Calculated values of density, formation energy and volume per atom for 9 crystals that contain silicon follow. Method: r2SCAN, program: VASP. The mean atomic mass is not a calculated result. It follows from the formula.

```json
[
  {"crystal": "Si3Sn (P3m1)", "density (g/cm³)": 3.58, "formation energy (eV/atom)": 0.16, "volume per atom (Å³)": 23.551, "mean atomic mass (u)": 50.74},
  {"crystal": "ZrTiSi4 (P-1)", "density (g/cm³)": 4.46, "formation energy (eV/atom)": -0.57, "volume per atom (Å³)": 15.588, "mean atomic mass (u)": 41.91},
  {"crystal": "CoNi2PdSi8 (Pmm2)", "density (g/cm³)": 5.21, "formation energy (eV/atom)": -0.33, "volume per atom (Å³)": 13.474, "mean atomic mass (u)": 42.28},
  {"crystal": "Cr6InSi (Pm-3)", "density (g/cm³)": 7.57, "formation energy (eV/atom)": 0.25, "volume per atom (Å³)": 12.479, "mean atomic mass (u)": 56.86},
  {"crystal": "HfWSi2O8 (Imm2)", "density (g/cm³)": 7.74, "formation energy (eV/atom)": -2.75, "volume per atom (Å³)": 9.767, "mean atomic mass (u)": 45.54},
  {"crystal": "Si5Ge5Sn2 (P3m1)", "density (g/cm³)": 4.36, "formation energy (eV/atom)": 0.08, "volume per atom (Å³)": 23.494, "mean atomic mass (u)": 61.75},
  {"crystal": "SiGe3 (Cmcm)", "density (g/cm³)": 4.63, "formation energy (eV/atom)": 0.01, "volume per atom (Å³)": 22.038, "mean atomic mass (u)": 61.49},
  {"crystal": "Mg3Cd5Si4 (P-43m)", "density (g/cm³)": 4.82, "formation energy (eV/atom)": 0.04, "volume per atom (Å³)": 21.441, "mean atomic mass (u)": 62.28},
  {"crystal": "Si5Ge2Sn2C (Cm)", "density (g/cm³)": 4.30, "formation energy (eV/atom)": 0.18, "volume per atom (Å³)": 20.677, "mean atomic mass (u)": 53.51}
]
```

A higher density tends to go with a smaller volume per atom in this set. SiGe3 and Si5Ge2Sn2C go against this: SiGe3 has the higher density (4.63 g/cm³ against 4.30 g/cm³), yet its volume per atom is larger, 22.038 Å³ against 20.677 Å³. Although the atoms of SiGe3 take up more room than those of Si5Ge2Sn2C, SiGe3 is denser. Its atoms are heavier on average, at 61.49 u against 53.51 u, and this is enough to explain the difference, since density is mean atomic mass divided by volume per atom. Of all entries, HfWSi2O8 reaches the highest density (7.74 g/cm³), while Si3Sn has the lowest (3.58 g/cm³). 3 entries contain tin. Their density averages 4.08 g/cm³, compared with 5.74 g/cm³ for the others.